Below are calculated values of the degree of spin polarisation near the Fermi level and density of states near the Fermi level for 8 crystals that contain hafnium, obtained with LDA in GPAW. The crystal structures had been relaxed beforehand with PBEsol. The column of mean atomic masses is derived from the formulas, not from the calculations.

| crystal | structure | degree of spin polarisation (%) | DOS within 0.2 eV of the Fermi level (states/eV per atom) | mean atomic mass (u) |
|---|---|---|---|---|
| HfV | WC type | 31.2 | 1.57 | 114.72 |
| HfCo3 | Cu3Au type | 22.0 | 1.53 | 88.82 |
| HfCr | WC type | 5.2 | 1.11 | 115.24 |
| Hf2FePt3 | R-3m | 60.6 | 0.95 | 166.34 |
| SrHfFe4Ge4 | C2/m | 6.3 | 0.71 | 78.00 |
| HfVSe4 | Cmmm | 81.4 | 0.67 | 90.89 |
| Hf3VN4 | Pm-3m | 27.7 | 0.52 | 80.31 |
| HfCoIrSi2 | Cmme | 2.8 | 0.49 | 97.16 |

Across this set, knowing the degree of spin polarisation near the Fermi level of a crystal says little about its density of states near the Fermi level. Averaged over the 3 crystals that contain vanadium, the degree of spin polarisation near the Fermi level is 46.8 %, whereas the remaining crystals average 19.4 %. The highest degree of spin polarisation near the Fermi level in the table belongs to HfVSe4, at 81.4 %, while HfCoIrSi2 has the lowest, at 2.8 %.